### Results for films that contain cobalt: net spin moment per atom and density of states near the Fermi level

For 13 films that contain cobalt, the table lists net spin moment per atom and density of states near the Fermi level. These are calculated values, obtained with LDA in GPAW 26.7.0. I should mention that the crystal structures were relaxed beforehand with PBEsol, not with the method used here.

```
crystal        crystal structure                     film  net moment per atom (μB)  DOS within 0.2 eV of the Fermi level (states/eV per atom)
FeCo2(0001)                    –  12 Å, Co at the surface                       1.7                                                       1.61
FeCo(001)                      –   8 Å, Fe at the surface                       2.1                                                       1.52
CoNi(110)                 P4/mmm                   10.3 Å                       1.2                                                       1.30
AlCo2Pt(110)                   –   8 Å, Pt at the surface                       0.6                                                       1.27
Co4SiGe(010)              P2_1/m                    7.4 Å                       0.5                                                       1.18
Co3Cu(001)                     –   8 Å, Cu at the surface                       1.2                                                       1.15
Fe3Co(010)                  Cmmm                    5.9 Å                       2.3                                                       1.04
AlCoCuW(110)                P4mm                    3.9 Å                       0.2                                                       0.93
Co2Cu3(001)                 Immm                   18.9 Å                       0.6                                                       0.93
TiCo2Sn(110)             Heusler                    8.5 Å                       0.0                                                       0.90
Al5Co4Pt(110)             P4/mmm                    7.9 Å                       0.0                                                       0.79
CoCu5Pt(010)                  Cm                    6.5 Å                       0.2                                                       0.75
MnCoMoB4(001)                  –  12 Å, Mn at the surface                       0.1                                                       0.47
```

Of all the crystals here, FeCo2(0001) has the highest density of states near the Fermi level (1.61 states/eV per atom) and MnCoMoB4(001) the lowest (0.47 states/eV per atom). There is a general tendency for the net spin moment per atom to be larger where the density of states near the Fermi level is higher. There are exceptions, such as CoNi(110) compared with Fe3Co(010). The density of states near the Fermi level is higher for CoNi(110), at 1.30 states/eV per atom rather than 1.04 states/eV per atom, and yet the net spin moment per atom is smaller, at 1.2 μB rather than 2.3 μB. Comparing AlCo2Pt(110) with Co3Cu(001) turns up another exception. The density of states near the Fermi level of AlCo2Pt(110) is higher at 1.27 states/eV per atom, against 1.15 states/eV per atom for Co3Cu(001), whereas its net spin moment per atom is smaller, at 0.6 μB against 1.2 μB. Split the table into the 3 crystals that contain iron and the rest, and the mean density of states near the Fermi level is 1.39 states/eV per atom in the first group and 0.97 states/eV per atom in the second.